**Band gaps of crystals that contain caesium**

Below are band gaps of 12 crystals that contain caesium. They come from revPBE calculations run in GPAW. Structure relaxation was done separately, with PBEsol. No calculation was needed for the mean atomic mass. The formula gives it. revPBE usually gives band gaps below the measured values.

\begin{tabular}{lrr}
\hline
crystal & band gap (eV) & mean atomic mass (u) \\
\hline
CsNbF6 (R-3) & 5.64 & 42 \\
CsRbSnF6 (P3m1) & 5.58 & 50 \\
CsCl (CsCl type) & 5.51 & 84 \\
CsSbF6 (R-3) & 5.42 & 46 \\
Cs3VO4 (I-42m) & 3.46 & 64 \\
CsCdBr3 (P6\_3/mmc) & 3.10 & 97 \\
Cs4TiSnCl12 (P4/mmm) & 2.41 & 62 \\
Cs2NaSbCl6 (P4/mmm) & 0.67 & 62 \\
Cs2ScCuBr6 (P4/mmm) & 0.00 & 85 \\
Cs2CuAsBr6 (P4/mmm) & 0.00 & 88 \\
Cs2CuSbBr6 (P4/mmm) & 0.00 & 93 \\
Cs2CuBiBr6 (P4/mmm) & 0.00 & 102 \\
\hline
\end{tabular}

The band gap hardly separates CsCl (5.51 eV) from CsSbF6 (5.42 eV). The mean atomic mass does, at 84 u and 46 u. Where the band gap is larger, the mean atomic mass is usually lower.

One exception involves CsCdBr3 and Cs2ScCuBr6. Of the two, CsCdBr3 has the larger band gap, 3.10 eV to 0.00 eV. Its mean atomic mass, at 97 u, is higher than the 85 u of Cs2ScCuBr6. The 4 crystals that contain copper have a mean band gap of 0.00 eV. The others average 3.97 eV.